# The mean nearest-neighbour distance and work function of films with (110) faces from calculation

Here we turn to 9 films with (110) faces. Their mean nearest-neighbour distance and work function, as listed in the table, come from calculations with PBE performed in GPAW.

```
crystal,crystal structure,film,mean nearest-neighbour distance (Å),work function (eV)
Li2ZrAg3(110),–,"13 Å, Zr at the surface",2.74,3.415
TiTa(110),–,"9 Å, Ti at the surface",2.74,3.979
Nb3W(110),Fm-3m,9.2 Å,2.73,4.508
LiAl(110),Fd-3m,6.7 Å,2.72,4.051
TaWMo2(110),Heusler,6.8 Å,2.71,4.690
CuSn4(110),Ccce,8.5 Å,2.70,4.045
LiAg2(110),–,"7 Å, Ag at the surface",2.65,4.054
Mn3Cu2Pt5Sb5(110),–,"11 Å, Cu at the surface",2.61,4.644
Fe2CoNi(110),P4/mmm,6.2 Å,2.42,4.793
```

Similar as they are in mean nearest-neighbour distance (2.74 Å for Li2ZrAg3(110), 2.73 Å for Nb3W(110)), these two crystals are far apart in work function (3.415 eV and 4.508 eV). Broadly speaking, mean nearest-neighbour distance and work function move in opposite directions: the crystals whose mean nearest-neighbour distance is larger mostly show a smaller work function. The tendency is not without exceptions. Thus Nb3W(110) has a larger mean nearest-neighbour distance than CuSn4(110) (2.73 Å against 2.70 Å), yet its work function is larger: 4.508 eV compared with 4.045 eV.